Using VASP and PBE, we determined the formation energy and volume per atom of 12 crystals that contain silicon. The table summarizes these results.

| crystal | formation energy (eV/atom) | volume per atom (Å³) |
|---|---|---|
| Co3RuSi8 (R-3m) | -0.42 | 13.38 |
| Ni3PdSi2Ge2 (Pm) | -0.39 | 13.73 |
| V3Os3Si2Ge (Ima2) | -0.28 | 14.13 |
| Ni3PdSi8 (P4/mmm) | -0.31 | 14.18 |
| Ni2Pd4SiGe2 (Pm) | -0.48 | 14.29 |
| ScVSi2 (Pmn2_1) | -0.60 | 15.48 |
| Pt2SiGe (Pm) | -0.49 | 15.66 |
| Ag6Si2B (P-62m) | 0.39 | 15.99 |
| Hf3Pd2Si3 (Cmcm) | -0.88 | 16.63 |
| Dy6NiSi2Se14 (P3) | -1.62 | 23.86 |
| Si2GeSn3S12 (P1) | -0.34 | 26.16 |
| SiGeSn2S8 (C2) | -0.35 | 26.92 |

No clear relation between the volume per atom and the formation energy was found in this table. The extremes of the volume per atom were 26.92 Å³ for SiGeSn2S8 and 13.38 Å³ for Co3RuSi8.